**Crystals of space group Pmm2 that contain vanadium: bulk modulus and transverse speed of sound**

I computed bulk modulus and transverse speed of sound for 13 crystals of space group Pmm2 that contain vanadium with PET-OMat-S, using UPET. The results are in the table.

```
crystal   bulk modulus (GPa)  transverse speed of sound (km/s)
VCrN2                    381                              6.13
VWC2                     337                              4.29
NbVN2                    325                              5.58
TaVCN                    309                              4.20
VRe3P4                   225                              3.11
TaVNi6                   215                              2.91
NbV5CoRh                 203                              3.42
Ta3VP4                   190                              3.51
Nb3VP4                   172                              4.30
VWO5                     157                              3.54
V2GeSnH2                 125                              3.23
V2SnPbH2                  79                              2.06
ScZr2V                    68                              1.94
```

VCrN2 has the highest transverse speed of sound in the table, 6.13 km/s. ScZr2V has the lowest, 1.94 km/s. A higher bulk modulus tends to go with a higher transverse speed of sound, though not in every case. VRe3P4 and Nb3VP4 go against this. VRe3P4 has the higher bulk modulus (225 GPa against 172 GPa), yet its transverse speed of sound is lower: 3.11 km/s against 4.30 km/s. 3 crystals contain nitrogen. Their transverse speed of sound averages 5.30 km/s, against 3.23 km/s for the remaining ones.